This table summarises the maximum shift of a host atom, outward shift of the neighbours and defect formation energy of 14 point defects in crystals that contain niobium. Each value comes from a PET-MAD-S 1.6 calculation run in UPET 0.3.1.

| crystal | crystal structure | defect | max. shift of a host atom (Å) | mean outward shift of neighbours (Å) | defect formation energy (eV) |
|---|---|---|---|---|---|
| NbP | I4_1md | Nb vacancy, cell of 35 atoms | 0.07 | -0.04 | 1.1 |
| YNbNi2Sn2 | R3m | Nb vacancy, cell of 23 atoms | 1.72 | -0.40 | 2.7 |
| Nb3Sn | Pm-3n | Nb-on-Sn antisite, cell of 32 atoms | 0.04 | -0.04 | 1.3 |
| TaNbC | P3m1 | Ta-on-Nb antisite, cell of 27 atoms | 0.01 | -0.01 | -0.1 |
| Nb3Ga | Pm-3n | Nb vacancy, cell of 31 atoms | 0.16 | 0.00 | 2.3 |
| NbVC2 | R-3m | Nb vacancy, cell of 27 atoms | 0.07 | -0.02 | 4.6 |
| Nb5C2N3 | P-6m2 | N-on-C antisite, cell of 40 atoms | 0.02 | 0.01 | -2.2 |
| Nb2CN | Pmm2 | C-on-N antisite, cell of 32 atoms | 0.03 | 0.00 | 2.2 |
| TaNb2VC3 | R3m | Nb vacancy (3-fold site), cell of 27 atoms | 0.11 | -0.03 | 4.0 |
| Zr2NbMoN4 | Pmm2 | Zr-on-Nb antisite, cell of 32 atoms | 0.04 | 0.03 | -1.5 |
| ZrNbF6 | Fm-3m | Zr-on-Nb antisite, cell of 32 atoms | 0.03 | -0.03 | -3.3 |
| Ta2Nb2Al10CuAg | I4/mmm | Nb vacancy, cell of 31 atoms | 0.58 | 0.07 | 2.4 |
| NbSeS | – | Se-on-Nb antisite, sheet, cell of 36 atoms | 0.32 | 0.19 | 4.3 |
| Ti5NbRu6 | I4/mmm | Ti-on-Ru antisite (next to 2 Nb and 6 Ti), cell of 24 atoms | 0.03 | -0.01 | 1.3 |

At 4.6 eV, the defect formation energy of the Nb vacancy in NbVC2 is the highest in the set. At the other end, the Zr-on-Nb antisite in ZrNbF6 has a defect formation energy of -3.3 eV. The defect formation energy and the maximum shift of a host atom broadly move together: crystals with a higher defect formation energy mostly show a larger maximum shift of a host atom. The tendency does not hold for the Nb vacancy in NbVC2 and the Nb vacancy in Ta2Nb2Al10CuAg. The defect formation energy is 4.6 eV for the Nb vacancy in NbVC2 and 2.4 eV for the Nb vacancy in Ta2Nb2Al10CuAg, while the maximum shift of a host atom is 0.07 Å and 0.58 Å respectively, so the maximum shift of a host atom of the Nb vacancy in NbVC2 is smaller. The comparison of the Ta-on-Nb antisite in TaNbC with the Zr-on-Nb antisite in ZrNbF6 also runs counter to the trend. With -0.1 eV, the Ta-on-Nb antisite in TaNbC has the higher defect formation energy (the value for the Zr-on-Nb antisite in ZrNbF6 is -3.3 eV), but its maximum shift of a host atom of 0.01 Å is smaller than the 0.03 Å obtained for the Zr-on-Nb antisite in ZrNbF6.

Defect energies are given for neutral defects, with atoms exchanged with the pure elements.